The table lists the band gap and mean nearest-neighbour distance of 8 crystals of space group P-43m, calculated with PBEsol in GPAW. No calculation is needed for the mean atomic mass, which follows from the formula.

| crystal | band gap (eV) | mean nearest-neighbour distance (Å) | mean atomic mass (u) |
|---|---|---|---|
| AlB3N4 | 3.4 | 1.6372 | 14.4 |
| B4PN3 | 1.5 | 1.6593 | 14.5 |
| LiAlH4 | 3.6 | 1.6652 | 6.3 |
| Co4N | 0.0 | 1.7485 | 49.9 |
| ZnHg3Se4 | 0.0 | 2.5335 | 122.9 |
| Zn3Sb2P4 | 0.0 | 2.5480 | 62.6 |
| Hf3Ge4Sn | 0.0 | 2.6295 | 118.1 |
| Na3AgI4 | 2.8 | 2.9061 | 85.6 |

The mean atomic mass of AlB3N4, 14.4 u, is close to that of B4PN3, 14.5 u. Their band gaps differ clearly: 3.4 eV against 1.5 eV. Crystals with a higher mean atomic mass mostly have a smaller band gap. Na3AgI4 departs from the tendency relative to Co4N: a higher mean atomic mass (85.6 u against 49.9 u) with a larger band gap (2.8 eV against 0.0 eV). Band gaps calculated with PBEsol are usually smaller than measured ones.